### Table of crystals that contain oxygen with band gaps

We calculate band gaps for 9 crystals that contain oxygen with RPBE, running GPAW 26.7.0, and list the results below. We take structures that were relaxed beforehand with PBEsol, not with the method of these calculations. Unlike the other columns, the mean atomic mass is read off the formula rather than computed.

| crystal | structure | band gap (eV) | mean atomic mass (u) |
|---|---|---|---|
| HfO2 | P2_1/c | 3.99 | 70 |
| WGePbO6 | P2 | 3.48 | 62 |
| Cd2SiGeO6 | R-3 | 1.96 | 42 |
| Mn4ZnCdO8 | F222 | 0.87 | 38 |
| LiFePO4 | I-4 | 0.38 | 23 |
| TiIrO4 | Cmmm | 0.00 | 51 |
| RuGePb2O6 | I4/m | 0.00 | 68 |
| Ti2SnO | Cmmm | 0.00 | 58 |
| NbRuPb2O6 | I4/m | 0.00 | 70 |

In this table the band gap and the mean atomic mass show no clear relation.